**Mean nearest-neighbour distance, bulk modulus and formation energy of crystals of space group Im-3m**

This table gives mean nearest-neighbour distance, bulk modulus and formation energy for 14 crystals of space group Im-3m. The values are not measured. They were calculated with PBEsol, using the unnamed code.

| crystal | mean nearest-neighbour distance (Å) | bulk modulus (GPa) | formation energy (eV/atom) |
|---|---|---|---|
| Li4TiNb3 | 2.6803 | 87.44 | 0.63 |
| Ta7In | 2.8543 | 197.23 | 0.06 |
| Nb7W | 2.8165 | 198.14 | -0.01 |
| InNi4Ge3 | 2.5779 | 146.17 | -0.08 |
| HfV3Co4 | 2.5375 | 205.16 | -0.09 |
| Mn3AlCo4 | 2.4326 | 222.40 | -0.16 |
| AlNi4Ge3 | 2.5132 | 158.78 | -0.26 |
| Mg4Ag3Au | 2.8355 | 77.89 | -0.34 |
| Sc4AlRu3 | 2.7787 | 137.20 | -0.50 |
| Al3Ni4Ge | 2.4825 | 175.80 | -0.56 |
| Al4Rh3Ru | 2.5718 | 216.01 | -1.03 |
| Th4As3P | 3.1005 | 108.30 | -1.17 |
| Th4AsP3 | 3.0593 | 112.78 | -1.22 |
| Cs4BrCl3 | 3.5648 | 17.68 | -1.98 |

When the crystals are compared by bulk modulus, those with a higher bulk modulus mostly have a smaller mean nearest-neighbour distance. Ta7In and Li4TiNb3 do not follow this tendency. Ta7In has the higher bulk modulus (197.23 GPa against 87.44 GPa), but its mean nearest-neighbour distance is larger (2.8543 Å against 2.6803 Å). Among these crystals, the mean nearest-neighbour distance ranges from 2.4326 Å for Mn3AlCo4 to 3.5648 Å for Cs4BrCl3.